Calculated volume per atom and net spin moment per atom of crystals of space group Amm2 that contain oxygen

For 8 crystals of space group Amm2 that contain oxygen we calculated the volume per atom and net spin moment per atom with r2SCAN in the unnamed code. The values are set out in the following table. The mean atomic mass is not a calculated result: it follows directly from the chemical formula.

```
crystal,volume per atom (Å³),net moment per atom (μB),mean atomic mass (u)
Gd3YCu2O8,12.64,1.50,58.3
KHf2FeO6,13.79,0.50,54.8
NaHf2FeO6,13.67,0.50,53.2
LiHf2FeO6,13.61,0.50,51.6
GdY3Cu2O8,12.40,0.50,48.5
VWO5,12.49,0.13,45.0
Zn7CuO8,11.70,0.06,40.6
Ti5VO10,11.55,0.31,28.1
```

Of the crystals listed, Gd3YCu2O8 has the largest net spin moment per atom (1.50 μB) and Zn7CuO8 the smallest (0.06 μB). The data suggest that the mean atomic mass is generally higher for crystals with a larger net spin moment per atom. This does not hold for every pair. Ti5VO10 has the larger net spin moment per atom (0.31 μB against 0.13 μB for VWO5), yet its mean atomic mass is lower: 28.1 u against 45.0 u.